Please find below the effective hole mass and formation energy of 18 crystals of space group R3, which I calculated with PBE in VASP.

```
crystal         hole mass (mₑ)  formation energy (eV/atom)
La5AlO9                   5.66                       -3.34
Mg2TiSiO6                 1.67                       -2.82
NaLi3Nb4O12               2.39                       -2.58
Sc2FeBiO6                 2.71                       -2.30
Na3LiNb2Sb2O12            3.30                       -2.06
HfZnFe2O6                 2.03                       -1.91
LaFe2BiO6                 2.89                       -1.83
MgCdSn2O6                 2.34                       -1.75
Sc5AlN6                   0.40                       -1.68
MgGeSn2O6                 1.99                       -1.66
Cr2InBiO6                 1.61                       -1.56
Cr2BiPO6                  4.34                       -1.55
Sc2AlN3                   0.55                       -1.55
Cr2BiAsO6                 1.04                       -1.40
Mg2ZrSnS6                 1.13                       -1.08
ZnPdPb2O6                 1.46                       -0.85
ZnCd5Se6                  0.18                       -0.63
Ga7Sb3P4                  0.10                       -0.27
```

In the table, La5AlO9 has the largest effective hole mass and Ga7Sb3P4 the smallest effective hole mass, with values of 5.66 mₑ and 0.10 mₑ respectively. There is a general tendency for the formation energy to be lower where the effective hole mass is larger. For Cr2BiPO6 and Mg2TiSiO6 the tendency is reversed. The effective hole mass is 4.34 mₑ for Cr2BiPO6 and 1.67 mₑ for Mg2TiSiO6, while the formation energy is -1.55 eV/atom and -2.82 eV/atom, so that the formation energy of Cr2BiPO6 is higher despite its larger effective hole mass. Averaged over the 13 crystals that contain oxygen, the effective hole mass is 2.57 mₑ. For the remaining crystals it is 0.47 mₑ.